In this exercise we look at 18 crystals with the cubic perovskite structure. For each one, the elastic constant C11 and lattice parameter a were calculated with PET-OMat-S, using UPET 0.3.1.

\begin{tabular}{lrr}
\hline
crystal & C11 (GPa) & a (Å) \\
\hline
CsPbI3 & 35 & 6.40 \\
CsPbBr3 & 42 & 6.01 \\
CsSnBr3 & 44 & 5.90 \\
CsPbCl3 & 49 & 5.73 \\
KSnF3 & 84 & 4.73 \\
NdFeS3 & 125 & 4.55 \\
CsMnF3 & 92 & 4.40 \\
BaSnO3 & 248 & 4.19 \\
BaNbO3 & 301 & 4.15 \\
SrHfO3 & 336 & 4.14 \\
NbPbO3 & 315 & 4.11 \\
TaClF3 & 366 & 4.09 \\
KNbH3 & 109 & 4.06 \\
SmAgO3 & 290 & 4.05 \\
KTaO3 & 408 & 4.03 \\
RuPbO3 & 227 & 3.99 \\
LiTaO3 & 447 & 3.96 \\
ZnCuH3 & 74 & 3.52 \\
\hline
\end{tabular}

Reading down the elastic constant C11 column, LiTaO3 has the highest value at 447 GPa, and CsPbI3 has the lowest at 35 GPa. In most rows, the lattice parameter a is smaller when the elastic constant C11 is higher. This is a tendency rather than a strict rule. A departure from this is found for BaNbO3 and ZnCuH3. Although the elastic constant C11 of BaNbO3 is higher (301 GPa versus 74 GPa), its lattice parameter a is larger (4.15 Å versus 3.52 Å). SrHfO3 and RuPbO3 also go against the tendency. The elastic constant C11 of SrHfO3 is higher (336 GPa versus 227 GPa), and still the lattice parameter a of SrHfO3, at 4.14 Å, is larger than that of RuPbO3, at 3.99 Å.